# Data on crystals that contain antimony: density, formation energy and mean nearest-neighbour distance

Listed here are 17 crystals that contain antimony together with their density, formation energy and mean nearest-neighbour distance, which were computed with rev-vdW-DF2 using VASP 6.6.1. The column of mean atomic masses is taken from the formulas and does not come from the calculations.

| crystal | structure | density (g/cm³) | mean atomic mass (u) | formation energy (eV/atom) | mean nearest-neighbour distance (Å) |
|---|---|---|---|---|---|
| W2SbP2 | P6_3/mmc | 10.9 | 110 | 0.18 | 2.517 |
| MoSbI | P-6m2 | 7.9 | 115 | 0.18 | 2.792 |
| In3Sb2N | Immm | 7.1 | 100 | 0.16 | 2.586 |
| TaGe2SbTe5 | P3m1 | 7.0 | 121 | -0.04 | 2.834 |
| NbSbBr | P-6m2 | 6.9 | 98 | -0.41 | 2.792 |
| BiSb5Te7Se2 | Cm | 6.5 | 125 | -0.17 | 2.997 |
| Ga2GeSb2Te7 | P3m1 | 6.4 | 112 | -0.13 | 2.921 |
| Ge2BiSbSe5 | R3m | 6.1 | 97 | -0.26 | 2.780 |
| InGe2SbSe5 | P3m1 | 5.8 | 86 | -0.33 | 2.776 |
| Ge2Sb2Se5 | P3m1 | 5.8 | 87 | -0.22 | 2.768 |
| Ge2SnSb2Se6 | R3m | 5.7 | 89 | -0.27 | 2.765 |
| Sb2O3 | P2_1/c | 5.6 | 58 | -1.46 | 2.004 |
| Al4In2SbN5 | P3m1 | 5.1 | 44 | -0.88 | 2.026 |
| SbAsS2I2 | P2_1/m | 5.0 | 86 | -0.46 | 2.625 |
| AlBSbAs | R3m | 4.9 | 59 | 0.25 | 2.249 |
| VGe2SbS5 | P3m1 | 4.4 | 53 | -0.47 | 2.579 |
| K4BiSbO5 | Amm2 | 4.0 | 52 | -1.47 | 2.270 |

There is a general tendency for the mean atomic mass to be higher in crystals whose mean nearest-neighbour distance is larger. The tendency does not hold for every pair. InGe2SbSe5 has the larger mean nearest-neighbour distance (2.776 Å against 2.517 Å for W2SbP2), yet its mean atomic mass of 86 u is lower than that of W2SbP2, at 110 u.

A further exception concerns Ge2Sb2Se5 and In3Sb2N: Ge2Sb2Se5 has the larger mean nearest-neighbour distance of the two, 2.768 Å against 2.586 Å, yet its mean atomic mass is lower than that of In3Sb2N, with 87 u compared with 100 u. Although the mean nearest-neighbour distance of In3Sb2N (2.586 Å) is almost equal to that of VGe2SbS5 (2.579 Å), their mean atomic masses differ markedly, at 100 u and 53 u. The mean nearest-neighbour distance is largest for BiSb5Te7Se2, at 2.997 Å, and smallest for Sb2O3, at 2.004 Å.